The density and mean nearest-neighbour distance given here for 17 crystals that contain cobalt come from WC calculations in Quantum ESPRESSO.

| crystal | density (g/cm³) | mean nearest-neighbour distance (Å) |
|---|---|---|
| CoO (P4_2/mmc) | 6.744 | 1.86 |
| CoAgO2 (R-3m) | 7.930 | 2.08 |
| CoO (R-3m) | 7.062 | 2.08 |
| ScCo3B2 (P6/mmm) | 6.791 | 2.15 |
| CoSi (NiAs type) | 5.977 | 2.30 |
| CoSi (P2_13) | 6.826 | 2.30 |
| VCoSi (half-Heusler) | 5.912 | 2.33 |
| HfCo2Si2 (I4/mmm) | 8.988 | 2.34 |
| CoNi (P4/mmm) | 9.353 | 2.43 |
| AlCo (CsCl type) | 6.345 | 2.44 |
| CoMo2 (fluorite) | 9.102 | 2.46 |
| CoAuAs2 (P-3m1) | 10.241 | 2.46 |
| Co2CuAg (P-6m2) | 9.644 | 2.52 |
| CoTc (P4/mmm) | 10.853 | 2.55 |
| TiCoBi (half-Heusler) | 9.922 | 2.58 |
| CoTc3 (Cu3Au type) | 11.210 | 2.64 |
| HfCoBi (half-Heusler) | 12.851 | 2.66 |

The density mostly follows the mean nearest-neighbour distance, being higher in crystals whose mean nearest-neighbour distance is larger. Against this, AlCo has a larger mean nearest-neighbour distance than CoAgO2 (2.44 Å against 2.08 Å) but a lower density (6.345 g/cm³ against 7.930 g/cm³).